# Crystals of space group R32: volume per atom and band gap

For 11 crystals of space group R32, we worked out the volume per atom and band gap. The method was PBE, and the program was VASP. The table shows the values. The mean atomic mass is fixed by the formula. The calculations do not change it.

| crystal | mean atomic mass (u) | volume per atom (Å³) | band gap (eV) |
|---|---|---|---|
| Al5GaN6 | 24.1 | 10.2 | 2.756 |
| ScGa3B4O12 | 24.5 | 9.7 | 3.613 |
| YGa3B4O12 | 26.7 | 9.9 | 4.404 |
| MgGeO3 | 29.0 | 10.0 | 2.733 |
| LaGa3B4O12 | 29.2 | 10.3 | 4.244 |
| YScO3 | 36.4 | 13.3 | 4.323 |
| CaRu2SnO6 | 45.7 | 11.8 | 0.000 |
| LaLu2YO6 | 67.4 | 14.4 | 3.989 |
| Zn5In | 73.6 | 17.9 | 0.000 |
| Ta2NbN3 | 82.8 | 10.9 | 0.000 |
| Ti3Al2W3 | 93.6 | 15.9 | 0.000 |

In the table, the volume per atom ranges from 9.7 Å³ for ScGa3B4O12 to 17.9 Å³ for Zn5In. So Zn5In has the largest volume per atom and ScGa3B4O12 the smallest volume per atom. The volume per atom and the mean atomic mass tend to rise together. A crystal with a larger volume per atom usually has a higher mean atomic mass too. Al5GaN6 does not fit the trend when compared with YGa3B4O12. It has the larger volume per atom of the two (10.2 Å³ and 9.9 Å³). However, its mean atomic mass is lower (24.1 u and 26.7 u). YScO3 and Ta2NbN3 do not follow the trend either. The mean atomic mass of YScO3 (36.4 u) is lower than the mean atomic mass of Ta2NbN3 (82.8 u). This is even though the volume per atom of YScO3 (13.3 Å³) is larger than that of Ta2NbN3 (10.9 Å³). Taking only the 4 crystals that contain gallium, the mean volume per atom is 10.0 Å³. Taking all the others, it is 13.5 Å³.